We calculated the formation energy, density of states near the Fermi level and lattice parameter a of 12 crystals of space group I-4m2 that contain carbon. The method was PBEsol. The program was the unnamed code. The results are collected in the table below.

| crystal | formation energy (eV/atom) | DOS within 0.2 eV of the Fermi level (states/eV per atom) | a (Å) |
|---|---|---|---|
| Zr4CN2 | -1.393 | 0.6 | 4.577 |
| HfTaNb2C4 | -0.751 | 0.3 | 4.486 |
| Zr2Mo2CN | -0.548 | 0.8 | 4.438 |
| TiTaNb2C4 | -0.754 | 0.3 | 4.416 |
| TiTa2NbC4 | -0.775 | 0.3 | 4.410 |
| TiSiC | -0.047 | 0.6 | 4.410 |
| VMoC | -0.260 | 0.7 | 4.155 |
| Ge2SnPb2C | 0.707 | 0.3 | 4.155 |
| Ta2Ge2SnC | 0.300 | 0.6 | 3.817 |
| Ge4C | 0.421 | 0.1 | 3.697 |
| Si5C | 0.226 | 0.1 | 3.567 |
| V2Ge2SnC | 0.266 | 0.7 | 3.118 |

The lattice parameter a is largest for Zr4CN2. Its value is 4.577 Å. The lattice parameter a is smallest for V2Ge2SnC. Its value is 3.118 Å. The lattice parameter a and the formation energy tend to move in opposite directions. Where the lattice parameter a is larger, the formation energy is usually lower. A few crystals may not follow this.

Here is one exception. The lattice parameter a of Ge2SnPb2C is 4.155 Å, and that of Si5C is 3.567 Å. So Ge2SnPb2C has the larger lattice parameter a. But the formation energy of Ge2SnPb2C is higher: 0.707 eV/atom, compared with 0.226 eV/atom for Si5C. Some crystals contain germanium. There are 4 of them. On average, their lattice parameter a is 3.697 Å. For the others, the average is 4.307 Å.